What follows are calculated maximum gap near the Fermi level, outward shift of the neighbours and maximum shift of a host atom for 11 point defects in crystals that contain phosphorus. I did the calculations in the unnamed code at the PBEsol level.

```
crystal     crystal structure                                                              defect  max. gap near the Fermi level (eV)  mean outward shift of neighbours (Å)  max. shift of a host atom (Å)
Al2In2BiP3                 Pm          Bi-on-In antisite (next to 1 Bi and 3 P), cell of 32 atoms                                0.22                                 0.189                           0.25
GaIn3P4                    Cm                                 In-on-Ga antisite, cell of 32 atoms                                0.73                                 0.144                           0.15
Al4GaAsP4                 R3m                                 As-on-Ga antisite, cell of 70 atoms                                0.59                                 0.135                           0.14
AlP                  wurtzite                                  P-on-Al antisite, cell of 48 atoms                                0.90                                 0.021                           0.04
GaAlP2                    R3m                                        Al vacancy, cell of 27 atoms                                0.39                                -0.022                           0.55
Cd2PCl                    R3m                                  Cl-on-P antisite, cell of 28 atoms                                0.61                                -0.032                           0.56
In6SbP5                    Cm                    P-on-In antisite (site 5 of 6), cell of 36 atoms                                0.36                                -0.122                           0.24
AlInP2                   P3m1                                        Al vacancy, cell of 35 atoms                                1.35                                -0.143                           0.60
Ga2AsP                  P-4m2                                        Ga vacancy, cell of 31 atoms                                0.90                                -0.259                           0.38
AlPO4                     I-4  O vacancy, −1% biaxial strain in the (001) plane, cell of 47 atoms                                5.27                                -0.294                           0.70
Ga2InP3                 I-4m2                                        In vacancy, cell of 29 atoms                                0.91                                -0.358                           0.41
```

As far as I can see, outward shift of the neighbours tends to drop as maximum gap near the Fermi level rises in this set. Compare the In-on-Ga antisite in GaIn3P4 with the P-on-In antisite in In6SbP5. The maximum gap near the Fermi level of the In-on-Ga antisite in GaIn3P4 is 0.73 eV, that of the P-on-In antisite in In6SbP5 0.36 eV, but the outward shift of the neighbours of the In-on-Ga antisite in GaIn3P4, 0.144 Å, is larger than that of the P-on-In antisite in In6SbP5, -0.122 Å. With a maximum gap near the Fermi level of 0.90 eV, the P-on-Al antisite in AlP is close to the In vacancy in Ga2InP3 at 0.91 eV. Their outward shifts of the neighbours, though, are 0.021 Å and -0.358 Å.